The table below collects the Fermi velocity, net spin moment per atom and degree of spin polarisation near the Fermi level for 7 crystals of two elements, computed with LDA (VWN) in FLEUR. One thing to keep in mind is that the structures were relaxed beforehand with a different method, PBE. Unlike the other columns, the mean atomic mass follows from the formula alone.

\begin{tabular}{lrrrrr}
\hline
crystal & structure & mean Fermi velocity (×10⁵ m/s) & net moment per atom (μB) & mean atomic mass (u) & degree of spin polarisation (\%) \\
\hline
Co2Cu & P4/mmm & 2.3 & 1.2 & 60.47 & 81.0 \\
MnZn3 & Cu3Au type & 4.7 & 0.6 & 62.77 & 24.6 \\
Co2Ag & CdI2 type & 3.9 & 1.1 & 75.25 & 55.2 \\
NdS & rock salt & 0.5 & 1.8 & 88.15 & 95.2 \\
GdZn3 & Pmmm & 3.9 & 1.9 & 88.35 & 17.2 \\
MnTe & rock salt & 4.8 & 2.2 & 91.27 & 30.8 \\
FePt3 & Cu3Au type & 2.9 & 1.1 & 160.27 & 38.4 \\
\hline
\end{tabular}

There's a trend here: go to a higher degree of spin polarisation near the Fermi level and the Fermi velocity tends to be lower. One exception is MnTe against GdZn3: MnTe has the higher degree of spin polarisation near the Fermi level (30.8 % against 17.2 %), yet its Fermi velocity is higher, 4.8 ×10⁵ m/s against 3.9 ×10⁵ m/s. If we look down the Fermi velocity column, MnTe has the highest Fermi velocity, 4.8 ×10⁵ m/s, while NdS has the lowest Fermi velocity, 0.5 ×10⁵ m/s.